**Calculated band gap and effective hole mass of crystals of space group Cm**

I used SIESTA 5.4.2 with PBEsol+D3(BJ) to calculate the band gap and effective hole mass for 9 crystals of space group Cm. The table gives the values I obtained. All structures were taken from an earlier relaxation with PBEsol. The column with the mean atomic mass only depends on the formula, so it is not a calculated result.

```
crystal	mean atomic mass (u)	band gap (eV)	hole mass (mₑ)
AlIn4P5	64.11	1.2	0.2
ZnCd3Se4	89.81	0.8	0.2
Ga3AsP2	57.67	1.0	0.2
Al3AsP2	36.30	1.6	0.4
LiLu4CuAg2S8	77.66	1.7	0.5
Mg2Zn3O5	32.47	1.6	0.8
Al5InN6	27.81	2.6	0.8
Mg2Al3InO8	26.60	2.9	3.5
Al2GaInO6	33.45	2.1	3.9
```

There is a rough trend in the table. The crystals with a larger effective hole mass usually also have a larger band gap. For Mg2Zn3O5 and LiLu4CuAg2S8, the relation is reversed. The effective hole mass of Mg2Zn3O5 is larger (0.8 mₑ against 0.5 mₑ), but its band gap is smaller (1.6 eV against 1.7 eV). I split the table into the 4 crystals that contain indium and the rest. The first group has a mean band gap of 2.2 eV, the second one of 1.3 eV. At the top of the range for band gap is Mg2Al3InO8 with 2.9 eV, and at the bottom is ZnCd3Se4 with 0.8 eV.

Band gaps calculated with PBEsol+D3(BJ) are usually smaller than measured ones.